## Results for crystals of space group Pm-3: Young's modulus, bulk modulus and formation energy

Calculated Young's modulus, bulk modulus and formation energy for 6 crystals of space group Pm-3 are given in the table. The calculations used PBE as implemented in VASP 6.6.1.

| crystal | Young's modulus (GPa) | bulk modulus (GPa) | formation energy (eV/atom) |
|---|---|---|---|
| Mn6FePd | 209.3 | 235 | 0.17 |
| Nb6AuPt | 211.2 | 196 | -0.27 |
| PtIrMo6 | 246.4 | 274 | -0.10 |
| Nb6BiSb | 194.3 | 166 | -0.13 |
| V6SnSb | 162.8 | 169 | -0.15 |
| V6NiCu | 229.1 | 189 | -0.05 |

V6SnSb shows the lowest Young's modulus (162.8 GPa), and PtIrMo6 the highest (246.4 GPa). On the whole, the bulk modulus follows the Young's modulus: where the Young's modulus is higher, the bulk modulus is usually higher too. This does not hold for V6NiCu and Mn6FePd. Although the Young's modulus of V6NiCu is higher (229.1 GPa compared with 209.3 GPa), its bulk modulus is lower (189 GPa compared with 235 GPa).